The values of formation energy, mean nearest-neighbour distance, net spin moment per atom and density shown here for 13 crystals that contain gallium were obtained from calculations with PBEsol, run in VASP.

```json
[
  {"crystal": "Gd2AlGaO6 (R3)", "formation energy (eV/atom)": -2.948, "mean nearest-neighbour distance (Å)": 2.00, "net moment per atom (μB)": 1.400, "density (g/cm³)": 7.1},
  {"crystal": "Ga3FeO6 (R3)", "formation energy (eV/atom)": -1.746, "mean nearest-neighbour distance (Å)": 1.93, "net moment per atom (μB)": 0.500, "density (g/cm³)": 6.1},
  {"crystal": "GaFeO3 (R3c)", "formation energy (eV/atom)": -1.514, "mean nearest-neighbour distance (Å)": 1.93, "net moment per atom (μB)": 0.994, "density (g/cm³)": 5.8},
  {"crystal": "Ga2Cu4O7 (P6_3/mmc)", "formation energy (eV/atom)": -0.989, "mean nearest-neighbour distance (Å)": 1.93, "net moment per atom (μB)": 0.197, "density (g/cm³)": 5.9},
  {"crystal": "AlGaCoPd (P4mm)", "formation energy (eV/atom)": -0.600, "mean nearest-neighbour distance (Å)": 2.51, "net moment per atom (μB)": 0.118, "density (g/cm³)": 8.5},
  {"crystal": "Eu2Al3Ga (R-3m)", "formation energy (eV/atom)": -0.500, "mean nearest-neighbour distance (Å)": 2.95, "net moment per atom (μB)": 2.317, "density (g/cm³)": 6.1},
  {"crystal": "Mn3Ga2Co6Si (P-3m1)", "formation energy (eV/atom)": -0.340, "mean nearest-neighbour distance (Å)": 2.39, "net moment per atom (μB)": 1.086, "density (g/cm³)": 8.6},
  {"crystal": "SmGa2FeNi (I-4m2)", "formation energy (eV/atom)": -0.331, "mean nearest-neighbour distance (Å)": 2.52, "net moment per atom (μB)": 1.433, "density (g/cm³)": 8.1},
  {"crystal": "GaFe2Pt (F-43m)", "formation energy (eV/atom)": -0.259, "mean nearest-neighbour distance (Å)": 2.56, "net moment per atom (μB)": 1.265, "density (g/cm³)": 12.2},
  {"crystal": "Mn2GaInNi4 (R-3m)", "formation energy (eV/atom)": -0.182, "mean nearest-neighbour distance (Å)": 2.45, "net moment per atom (μB)": 1.009, "density (g/cm³)": 8.8},
  {"crystal": "Mn2GaRh (P4/mmm)", "formation energy (eV/atom)": -0.062, "mean nearest-neighbour distance (Å)": 2.60, "net moment per atom (μB)": 1.864, "density (g/cm³)": 8.7},
  {"crystal": "GaFe2Ru (Heusler)", "formation energy (eV/atom)": 0.061, "mean nearest-neighbour distance (Å)": 2.52, "net moment per atom (μB)": 1.304, "density (g/cm³)": 9.5},
  {"crystal": "VGaGeC (R3m)", "formation energy (eV/atom)": 0.504, "mean nearest-neighbour distance (Å)": 2.02, "net moment per atom (μB)": 0.085, "density (g/cm³)": 5.6}
]
```

The net spin moment per atom ranges from 0.085 μB for VGaGeC to 2.317 μB for Eu2Al3Ga. Crystals with a larger net spin moment per atom tend to have a larger mean nearest-neighbour distance as well, though not in every case. A departure from this pattern is seen for Gd2AlGaO6 and AlGaCoPd. Their net spin moments per atom are 1.400 μB and 0.118 μB, so Gd2AlGaO6 has the larger net spin moment per atom, but the mean nearest-neighbour distances are 2.00 Å and 2.51 Å, so the mean nearest-neighbour distance of Gd2AlGaO6 is smaller. Although the net spin moment per atom of GaFeO3 (0.994 μB) is close to that of Mn2GaInNi4 (1.009 μB), the two differ noticeably in mean nearest-neighbour distance, with 1.93 Å against 2.45 Å.